# Minimum direct gaps across a set of crystals of three elements

Calculated with PBEsol+D3(BJ) in Quantum ESPRESSO, the minimum direct gaps of 14 crystals of three elements are collected in the table below. Before these calculations, all structures were relaxed with PBE. Mean atomic masses in the table follow directly from the formulas and are not results of the calculations.

| crystal | structure | minimum direct gap (eV) | mean atomic mass (u) |
|---|---|---|---|
| LiBC | P6_3/mmc | 1.3 | 9.9 |
| BC2N | P222_1 | 2.0 | 12.2 |
| LiGaC | P6_3/mmc | 1.5 | 29.6 |
| MgZnO2 | Pmn2_1 | 1.7 | 30.4 |
| Al5AsP4 | R3m | 2.2 | 33.4 |
| Ca3PCl3 | Pm-3m | 1.8 | 36.8 |
| SiSnC2 | P3m1 | 1.9 | 42.7 |
| Zn4SeS3 | P3m1 | 1.3 | 54.6 |
| Ga5AsP4 | I-4m2 | 1.2 | 54.7 |
| Ga2AsP | Cm | 0.7 | 61.3 |
| ZnCd2S3 | Imm2 | 1.1 | 64.4 |
| SiPbC2 | P3m1 | 0.2 | 64.8 |
| Al2CdSe4 | spinel | 1.2 | 68.9 |
| Cd5Pb3Te8 | Cm | 1.1 | 137.8 |

Where the mean atomic mass is higher, the minimum direct gap is usually smaller. The tendency does not hold for SiSnC2 and LiBC. Of the two, SiSnC2 has the higher mean atomic mass (42.7 u against 9.9 u), while its minimum direct gap is larger: 1.9 eV against 1.3 eV. ZnCd2S3 and SiPbC2 have nearly the same mean atomic mass (64.4 u and 64.8 u) but clearly different minimum direct gaps: 1.1 eV and 0.2 eV.